We calculate the maximum zone-centre phonon frequency without LO shift and volume per atom of 12 elemental crystals with r2SCAN+rVV10, using VASP, and collect the results in the table below.

| crystal | structure | max. phonon at Γ, no LO shift (cm⁻¹) | volume per atom (Å³) |
|---|---|---|---|
| C | diamond | 1326 | 5.6 |
| Be | hcp | 717 | 7.9 |
| Fe | hcp | 344 | 9.8 |
| Si | diamond | 520 | 20.0 |
| As | R-3m | 261 | 21.9 |
| Ge | diamond | 302 | 22.8 |
| Zr | hcp | 144 | 23.3 |
| S | P3_221 | 482 | 24.7 |
| Te | P3_121 | 137 | 34.4 |
| Te | P3_221 | 137 | 34.4 |
| Sn | diamond | 194 | 34.9 |
| Yb | hcp | 79 | 39.2 |

- The largest value of the maximum zone-centre phonon frequency without LO shift belongs to C (1326 cm⁻¹) and the smallest to Yb (79 cm⁻¹).
- Crystals with a higher maximum zone-centre phonon frequency without LO shift mostly have a smaller volume per atom.
- A comparison of S and As runs against this tendency. S has the higher maximum zone-centre phonon frequency without LO shift of the two (482 cm⁻¹ against 261 cm⁻¹), while its volume per atom (24.7 Å³) is larger than that of As (21.9 Å³).